### The formation energy, density and mean nearest-neighbour distance of crystals of space group P2/m as calculated

Below are 9 crystals of space group P2/m with their formation energy, density and mean nearest-neighbour distance. All values are calculated, with optB88-vdW in SIESTA.

| crystal | formation energy (eV/atom) | density (g/cm³) | mean nearest-neighbour distance (Å) |
|---|---|---|---|
| ScNbS4 | −1.61 | 3.5 | 2.4843 |
| HfSnS4 | −1.24 | 5.1 | 2.5791 |
| ZrSnS4 | −1.17 | 4.0 | 2.5977 |
| TiSnS4 | −1.11 | 3.8 | 2.4956 |
| SnSeS | −0.50 | 5.0 | 2.6982 |
| Bi4TeSe2S3 | −0.45 | 6.9 | 2.8831 |
| Nb3MoSi8 | −0.32 | 5.6 | 2.6863 |
| GeSeS | −0.29 | 4.6 | 2.5345 |
| TaWMo2 | −0.09 | 14.1 | 2.7602 |

- Of the crystals listed, TaWMo2 has the highest formation energy (−0.09 eV/atom) and ScNbS4 the lowest formation energy (−1.61 eV/atom).
- The formation energy tends to grow with the density, with some exceptions.
- One deviation concerns HfSnS4 and TiSnS4: with 5.1 g/cm³ against 3.8 g/cm³, HfSnS4 has the higher density, yet its formation energy, −1.24 eV/atom, is lower than the −1.11 eV/atom of TiSnS4.
- Down the group, each replacement lowers the formation energy: TiSnS4 −1.11 eV/atom, ZrSnS4 −1.17 eV/atom, HfSnS4 −1.24 eV/atom.
- Averaged over the 3 crystals that contain selenium, the formation energy is −0.41 eV/atom. For the rest it is −0.92 eV/atom.